A table of lattice parameter c and band gap for crystals of space group R-3m that contain thallium

Using GPAW 26.7.0 with PBE, we obtained the lattice parameter c and band gap of 10 crystals of space group R-3m that contain thallium, listed below.

| crystal | c (Å) | band gap (eV) |
|---|---|---|
| TlSbTe2 | 23.71 | 0.2 |
| GaTlTe2 | 23.55 | 0.0 |
| YTlS2 | 22.53 | 1.5 |
| LuTlO2 | 19.55 | 1.0 |
| KTlO2 | 18.49 | 0.9 |
| TlAuO2 | 18.07 | 0.0 |
| TlPb | 17.23 | 0.0 |
| Al2Tl2SO3 | 16.96 | 1.6 |
| InTl | 16.88 | 0.0 |
| NaTlO2 | 16.72 | 0.7 |

The lattice parameter c does not follow the band gap in any obvious way here.